Listed below are the density, band gap, volume per atom and formation energy of 10 crystals of space group Cmc2_1, as calculated with PBEsol in VASP 6.6.1.

```
crystal   density (g/cm³)  band gap (eV)  volume per atom (Å³)  formation energy (eV/atom)
La3AlO6              5.90            4.2                 15.20                      −3.451
Ga4CO4               4.80            2.7                 13.63                      −1.406
Li2SnO3              4.19            2.1                 11.94                      −1.842
Zn2CdS3              4.49            1.7                 20.92                      −0.746
ZnGeO2               6.08            1.3                 11.60                      −1.249
Zn2CdSe3             5.48            1.0                 24.23                      −0.625
Zn2CdO3              6.13            0.2                 13.14                      −1.334
ZrW3Si4             10.59            0.0                 14.79                      −0.232
ZrMo2N3              8.54            0.0                 10.54                      −0.956
ZrTa3Si4             9.96            0.0                 15.55                      −0.595
```

The series Zn2CdO3 0.2 eV, Zn2CdS3 1.7 eV, Zn2CdSe3 1.0 eV shows no steady trend in the band gap as the element moves down the group. In most cases, the crystal with the higher density has the smaller band gap. La3AlO6 and Zn2CdS3 go against this tendency. With a density of 5.90 g/cm³, La3AlO6 is above Zn2CdS3 (4.49 g/cm³), while the band gap of La3AlO6, 4.2 eV, is larger than that of Zn2CdS3, 1.7 eV.